For 15 molybdenum vacancies I have computed the defect formation energy and outward shift of the neighbours with PET-OMat-S+D3(BJ), using UPET 0.3.1. The results are collected in the table below.

| crystal | crystal structure | defect | defect formation energy (eV) | mean outward shift of neighbours (Å) |
|---|---|---|---|---|
| Li2Mo6P3Cl3 | Pm | Mo vacancy (site 2 of 6), cell of 27 atoms | 1.13 | −0.090 |
| WMoTe2Se2 | P3m1 | Mo vacancy, cell of 23 atoms | 3.58 | −0.044 |
| WMoTeSe3 | P3m1 | Mo vacancy (next to 6 Se), cell of 35 atoms | 4.69 | −0.039 |
| Mo2TeSe3 | P-3m1 | Mo vacancy (next to 6 Se), cell of 35 atoms | 4.78 | −0.035 |
| Mo2Se3S | P3m1 | Mo vacancy (next to 6 Se), cell of 23 atoms | 4.86 | −0.056 |
| MoSe2 | P6_3/mmc | Mo vacancy, cell of 23 atoms | 4.90 | −0.050 |
| WMoSe4 | P-6m2 | Mo vacancy, +0.75% biaxial strain in the (0001) plane, cell of 23 atoms | 4.93 | −0.045 |
| WMoSe2S2 | P3m1 | Mo vacancy (next to 3 S and 3 Se), cell of 35 atoms | 5.36 | −0.040 |
| Mo2SeS3 | P3m1 | Mo vacancy (next to 3 S and 3 Se), cell of 23 atoms | 5.54 | −0.039 |
| W2Mo2Se3S5 | P3m1 | Mo vacancy (site 1 of 2), cell of 35 atoms | 6.25 | 0.015 |
| W2Mo2TeS7 | P3m1 | Mo vacancy (site 1 of 2), cell of 35 atoms | 6.30 | 0.010 |
| W2Mo2SeS7 | P3m1 | Mo vacancy (site 1 of 2), cell of 35 atoms | 6.37 | −0.002 |
| MoSeS | P-6m2 | Mo vacancy (next to 6 S), cell of 23 atoms | 6.50 | −0.012 |
| W3MoS8 | P-6m2 | Mo vacancy, cell of 47 atoms | 6.64 | −0.032 |
| WMo3S8 | Pmm2 | Mo vacancy (site 1 of 3), cell of 23 atoms | 6.67 | −0.026 |

By and large, defect formation energy and outward shift of the neighbours move in the same direction in this table. Consider the Mo vacancy in W3MoS8 and the Mo vacancy in W2Mo2Se3S5. The defect formation energy is 6.64 eV for the Mo vacancy in W3MoS8 and 6.25 eV for the Mo vacancy in W2Mo2Se3S5, so the Mo vacancy in W3MoS8 has the higher defect formation energy. Its outward shift of the neighbours, however, is smaller: −0.032 Å, as against 0.015 Å. The Mo vacancy in WMoSe4 and the Mo vacancy in WMoTeSe3 also run against the tendency: the defect formation energy is 4.93 eV for the Mo vacancy in WMoSe4 and 4.69 eV for the Mo vacancy in WMoTeSe3, yet the outward shift of the neighbours is −0.045 Å for the Mo vacancy in WMoSe4 and −0.039 Å for the Mo vacancy in WMoTeSe3, so the outward shift of the neighbours of the Mo vacancy in WMoSe4 is smaller. For the defect energies, I take the pure elements as the source and sink of atoms and consider only neutral defects.